Listed here are the lattice parameter c, formation energy and mean nearest-neighbour distance of 8 crystals of space group R3c that contain oxygen. All values were obtained from SevenNet-l3i5 calculations run in SevenNet.

```
crystal    c (Å)  formation energy (eV/atom)  mean nearest-neighbour distance (Å)
LuAlO3   13.0347                       -3.33                                 1.95
CdTiO3   13.8953                       -2.23                                 1.95
TiRuO3   14.3005                       -1.89                                 1.98
AlBiO3   13.4268                       -2.09                                 1.99
GaInO3   14.0550                       -1.67                                 2.00
NaNbO3   14.0292                       -2.42                                 2.02
GdGaO3   13.5361                       -2.62                                 2.03
ZnSnO3   14.2432                       -1.52                                 2.04
```

The smallest lattice parameter c is obtained for LuAlO3 (13.0347 Å) and the largest lattice parameter c for TiRuO3 (14.3005 Å). On the whole, formation energy increases along with lattice parameter c: where the lattice parameter c is larger, the formation energy is usually higher too. Exceptions exist, such as NaNbO3 compared with AlBiO3. The lattice parameter c of NaNbO3 (14.0292 Å) is larger than that of AlBiO3 (13.4268 Å), but its formation energy (-2.42 eV/atom) is lower than -2.09 eV/atom. Although the lattice parameter c is nearly equal for GaInO3 (14.0550 Å) and NaNbO3 (14.0292 Å), their formation energy differs clearly: -1.67 eV/atom against -2.42 eV/atom.